Table of mean nearest-neighbour distance and density for crystals of space group Amm2

Calculations with WC in GPAW 26.7.0 yield the mean nearest-neighbour distance and density of the 16 crystals of space group Amm2 in the table. Only the mean atomic mass is taken directly from the formula.

```json
[
  {"crystal": "Al4SbP3", "mean atomic mass (u)": 40.33, "mean nearest-neighbour distance (Å)": 2.407, "density (g/cm³)": 3.0},
  {"crystal": "TiSi3C4", "mean atomic mass (u)": 22.52, "mean nearest-neighbour distance (Å)": 1.906, "density (g/cm³)": 3.4},
  {"crystal": "Mg2Zn2SeS3", "mean atomic mass (u)": 44.32, "mean nearest-neighbour distance (Å)": 2.378, "density (g/cm³)": 3.4},
  {"crystal": "Si7Pb", "mean atomic mass (u)": 50.47, "mean nearest-neighbour distance (Å)": 2.385, "density (g/cm³)": 3.8},
  {"crystal": "AlGaIn2AsP3", "mean atomic mass (u)": 61.77, "mean nearest-neighbour distance (Å)": 2.436, "density (g/cm³)": 4.4},
  {"crystal": "Ga4SbP3", "mean atomic mass (u)": 61.70, "mean nearest-neighbour distance (Å)": 2.407, "density (g/cm³)": 4.6},
  {"crystal": "KNbO3", "mean atomic mass (u)": 36.00, "mean nearest-neighbour distance (Å)": 2.060, "density (g/cm³)": 4.7},
  {"crystal": "In4AsP3", "mean atomic mass (u)": 78.39, "mean nearest-neighbour distance (Å)": 2.552, "density (g/cm³)": 5.0},
  {"crystal": "In4SbP3", "mean atomic mass (u)": 84.25, "mean nearest-neighbour distance (Å)": 2.578, "density (g/cm³)": 5.1},
  {"crystal": "HfSi3C4", "mean atomic mass (u)": 38.85, "mean nearest-neighbour distance (Å)": 1.923, "density (g/cm³)": 5.5},
  {"crystal": "BaTiSe3", "mean atomic mass (u)": 84.42, "mean nearest-neighbour distance (Å)": 2.611, "density (g/cm³)": 5.6},
  {"crystal": "Ba3CdO4", "mean atomic mass (u)": 73.55, "mean nearest-neighbour distance (Å)": 2.455, "density (g/cm³)": 6.1},
  {"crystal": "Ba3SnO4", "mean atomic mass (u)": 74.34, "mean nearest-neighbour distance (Å)": 2.430, "density (g/cm³)": 6.2},
  {"crystal": "VMoSi3Ge", "mean atomic mass (u)": 50.63, "mean nearest-neighbour distance (Å)": 2.594, "density (g/cm³)": 6.2},
  {"crystal": "Zr2TiTaN2", "mean atomic mass (u)": 73.21, "mean nearest-neighbour distance (Å)": 2.141, "density (g/cm³)": 8.6},
  {"crystal": "WMoSi3Ge", "mean atomic mass (u)": 72.78, "mean nearest-neighbour distance (Å)": 2.608, "density (g/cm³)": 8.8}
]
```

Of the crystals listed, BaTiSe3 has the largest mean nearest-neighbour distance, at 2.611 Å, and TiSi3C4 the smallest mean nearest-neighbour distance, at 1.906 Å. A higher mean atomic mass mostly goes with a larger mean nearest-neighbour distance. An exception is Ba3SnO4: its mean atomic mass is higher than that of VMoSi3Ge (74.34 u against 50.63 u), yet its mean nearest-neighbour distance is smaller (2.430 Å against 2.594 Å). A further exception is Zr2TiTaN2. Its mean atomic mass of 73.21 u is higher than that of Al4SbP3 (40.33 u), yet its mean nearest-neighbour distance of 2.141 Å is smaller than the 2.407 Å of Al4SbP3. Zr2TiTaN2 and WMoSi3Ge have nearly the same mean atomic mass, 73.21 u and 72.78 u, but clearly different values of mean nearest-neighbour distance, 2.141 Å and 2.608 Å.